## Defect formation energy and maximum shift of a host atom of carbon interstitials in crystals that contain silicon

This table gives 9 carbon interstitials in crystals that contain silicon with their defect formation energy and maximum shift of a host atom, calculated in SevenNet 0.13.0 with SevenNet-l3i5.

| crystal | crystal structure | defect | defect formation energy (eV) | max. shift of a host atom (Å) |
|---|---|---|---|---|
| CaSi2 | R-3m | C interstitial, −1.2% biaxial strain in the (0001) plane, cell of 49 atoms | 2.17 | 0.09 |
| MoSi2 | I4/mmm | C interstitial, cell of 28 atoms | 2.57 | 0.17 |
| RuSi | CsCl type | C interstitial, cell of 33 atoms | 2.75 | 0.35 |
| VSiC2 | P3m1 | C interstitial, cell of 33 atoms | 1.31 | 0.47 |
| Si4GeSnC4 | Cm | C interstitial, cell of 31 atoms | 2.28 | 0.50 |
| SiC | P6_3mc | C interstitial, cell of 73 atoms | 4.48 | 0.60 |
| Si5SnC6 | P3m1 | C interstitial, cell of 37 atoms | 3.05 | 0.61 |
| Si3Ge2C | P3m1 | C interstitial, cell of 25 atoms | 0.81 | 0.62 |
| BaEuSi4 | P-3m1 | C interstitial, cell of 25 atoms | 1.55 | 0.68 |

In this set, defect formation energy does not follow maximum shift of a host atom in any clear way.

The defects are neutral. Their energies are for atoms exchanged with the pure elements.